### Results for point defects in crystals that contain zirconium: outward shift of the neighbours, maximum shift of a host atom and defect formation energy

Below are the outward shift of the neighbours, maximum shift of a host atom and defect formation energy of 15 point defects in crystals that contain zirconium, all calculated with PBE+D3(BJ) using GPAW.

\begin{tabular}{lrrrrr}
\hline
crystal & crystal structure & defect & mean outward shift of neighbours (Å) & max. shift of a host atom (Å) & defect formation energy (eV) \\
\hline
ZrSeS & P-6m2 & Zr vacancy (next to 6 S), cell of 23 atoms & -0.441 & 0.502 & 6.617 \\
ZrHfSe2S2 & P-3m1 & S-on-Se antisite, cell of 24 atoms & -0.022 & 0.023 & -0.571 \\
ZrHf2S6 & P-3m1 & Hf vacancy, cell of 35 atoms & -0.018 & 0.063 & 9.188 \\
ZrHfS4 & P2/m & Hf-on-Zr antisite, cell of 24 atoms & -0.013 & 0.014 & -0.038 \\
ZrBr3 & P6\_3/mcm & Zr vacancy, cell of 23 atoms & 0.011 & 0.412 & 1.347 \\
ZrTiS4 & P-3m1 & S vacancy (next to 3 Zr), cell of 23 atoms & 0.035 & 0.036 & 3.597 \\
ZrHfSe4 & P-3m1 & Se vacancy (next to 3 Hf), cell of 23 atoms & 0.053 & 0.054 & 3.855 \\
Zr2SeS3 & P3m1 & Se vacancy, cell of 23 atoms & 0.053 & 0.058 & 3.345 \\
ZrHfSeS3 & P3m1 & S vacancy (site 2 of 3), cell of 23 atoms & 0.066 & 0.069 & 4.348 \\
ZrTaS4 & P2/m & Ta vacancy, cell of 23 atoms & 0.073 & 0.160 & 4.752 \\
ZrHfTi2S8 & P3m1 & Zr-on-Ti antisite (site 2 of 2), cell of 36 atoms & 0.094 & 0.096 & -0.877 \\
ZrTiAs2Br2 & P2/m & Ti vacancy, cell of 23 atoms & 0.094 & 0.643 & 1.452 \\
ZrSnSe2S2 & Pm & Sn-on-Se antisite (next to 2 Sn and 1 Zr), cell of 24 atoms & 0.110 & 0.416 & 0.618 \\
ZrS2 & CdI2 type & Zr vacancy, cell of 26 atoms & 0.131 & 0.982 & 1.982 \\
ZrHfTiSe6 & P3m1 & Se vacancy (site 6 of 6), cell of 35 atoms & 0.252 & 0.266 & 2.756 \\
\hline
\end{tabular}

Of the crystals in the table, the Hf vacancy in ZrHf2S6 has the highest defect formation energy, at 9.188 eV, and the Zr-on-Ti antisite in ZrHfTi2S8 has the lowest defect formation energy, at −0.877 eV. The outward shift of the neighbours does not follow the defect formation energy in any clear way here. I treat the defects as neutral and give their energies for atoms exchanged with the pure elements.